For 6 crystals that contain lithium, the Debye temperature and bulk modulus were calculated with AM05, using Quantum ESPRESSO. The values are given in the table below. It should be noted that the mean atomic mass is taken from the formula rather than from the calculations.

| crystal | structure | elastic Debye temperature (K) | mean atomic mass (u) | bulk modulus (GPa) |
|---|---|---|---|---|
| LiPt | CsCl type | 291.4 | 101.0 | 123.3 |
| LiYRhSb | F-43m | 349.2 | 80.1 | 106.0 |
| LiScRhSb | F-43m | 389.6 | 69.1 | 118.0 |
| Li2AlPt | F-43m | 331.4 | 59.0 | 90.6 |
| Li2AlPd | F-43m | 380.8 | 36.8 | 73.7 |
| CaLiP | P-62m | 532.7 | 26.0 | 51.5 |

For most entries, a higher mean atomic mass is accompanied by a higher bulk modulus. An exception is found in LiYRhSb and LiScRhSb: LiYRhSb has the higher mean atomic mass of the two (80.1 u against 69.1 u), yet its bulk modulus is lower than that of LiScRhSb (106.0 GPa against 118.0 GPa). The bulk modulus ranges from 51.5 GPa for CaLiP to 123.3 GPa for LiPt.